# Density of states near the Fermi level and maximum atomic spin moment for a set of crystals of four elements

Below are the density of states near the Fermi level and maximum atomic spin moment of 10 crystals of four elements. The values are results of AM05 calculations carried out with Quantum ESPRESSO. The crystal structures had been relaxed with r2SCAN before these calculations. The mean atomic mass given in the table is obtained from the formula, not from the calculations.

| crystal | DOS within 0.2 eV of the Fermi level (states/eV per atom) | mean atomic mass (u) | max. spin moment of an atom (μB) |
|---|---|---|---|
| CoPdPtW (Pmmm) | 1.478 | 136.1 | 0.0 |
| FeCoPdPt (Pmmm) | 0.846 | 104.1 | 3.1 |
| La2NiSnO6 (P4/mmm) | 0.168 | 55.1 | 0.4 |
| Sr2HfRuO6 (I4/m) | 0.290 | 55.1 | 1.1 |
| HfNbV2N4 (P4/mmm) | 0.795 | 53.7 | 0.3 |
| In2CuSnO6 (P-6m2) | 0.241 | 50.8 | 0.6 |
| Sr2HfFeO6 (Fm-3m) | 0.375 | 50.6 | 1.6 |
| Sr2RuSnO6 (I4/m) | 0.436 | 49.1 | 1.0 |
| Sr2FeSnO6 (Fm-3m) | 0.256 | 44.6 | 3.0 |
| Mn4AlInB4 (Cmmm) | 0.916 | 40.5 | 0.9 |

Comparing the density of states near the Fermi level with the mean atomic mass for these crystals gives no clear relation. The density of states near the Fermi level is highest for CoPdPtW (1.478 states/eV per atom) and lowest for La2NiSnO6 (0.168 states/eV per atom). The 6 crystals that contain oxygen have a mean density of states near the Fermi level of 0.294 states/eV per atom. For the others, the mean is 1.009 states/eV per atom.